This exercise uses 9 crystals of space group P3_121. Their band gaps come from calculations with PW91 in GPAW 26.7.0. All structures were first relaxed. This was done with PBEsol. Note the mean atomic mass column. It is taken from the formula, not from the calculations.

```
crystal,mean atomic mass (u),band gap (eV)
SiSe2,62.01,1.49
B2O3,13.92,6.47
Al2O3,20.39,3.72
In2O3,55.53,0.36
TiO2,26.62,3.29
GeSe2,76.86,0.94
GeO2,34.88,3.43
Ga2O3,37.49,1.81
SiO2,20.03,5.91
```

The band gap ranges from 0.36 eV for In2O3 to 6.47 eV for B2O3. The band gap and the mean atomic mass mostly move in opposite ways. A crystal with a larger band gap usually has a lower mean atomic mass.

The trend has exceptions. One is SiSe2. Its band gap is 1.49 eV, above the 0.36 eV of In2O3. But its mean atomic mass, 62.01 u, is higher than the 55.53 u of In2O3. Going down the group in B2O3 6.47 eV, Al2O3 3.72 eV, Ga2O3 1.81 eV, In2O3 0.36 eV, the band gap falls step by step.